The table below lists the Young's modulus, elastic constant C11 and minimum optical phonon frequency of 7 crystals that contain arsenic. All values were calculated with PET-OMat-S in UPET 0.3.1.

```
crystal	structure	Young's modulus (GPa)	C11 (GPa)	min. optical phonon at Γ (cm⁻¹)
Zn6AsP3	R-3m	64.2	103.4	-68
Al2Ga6AsP7	P3m1	116.1	143.6	37
Al3In2As3P2	R3m	87.6	114.3	38
Al5AsP4	R3m	114.3	147.7	62
RbFeNiAs2	I-4m2	58.9	83.9	75
BaNbMnAs2	I-4m2	71.0	80.8	82
PdAs2O6	P-31m	161.1	299.8	143
```

By and large, the Young's modulus and the elastic constant C11 rise together here: where the Young's modulus is higher, the elastic constant C11 is usually higher too. There are exceptions, Al2Ga6AsP7 among them. Its Young's modulus (116.1 GPa) is higher than that of Al5AsP4 (114.3 GPa), while its elastic constant C11 (143.6 GPa) is lower than that of Al5AsP4 (147.7 GPa). At 299.8 GPa, PdAs2O6 tops the table in elastic constant C11, while BaNbMnAs2 sits at the bottom with 80.8 GPa.

In the phonon table, a negative frequency stands for an imaginary one. An imaginary frequency means the structure is not stable in this form.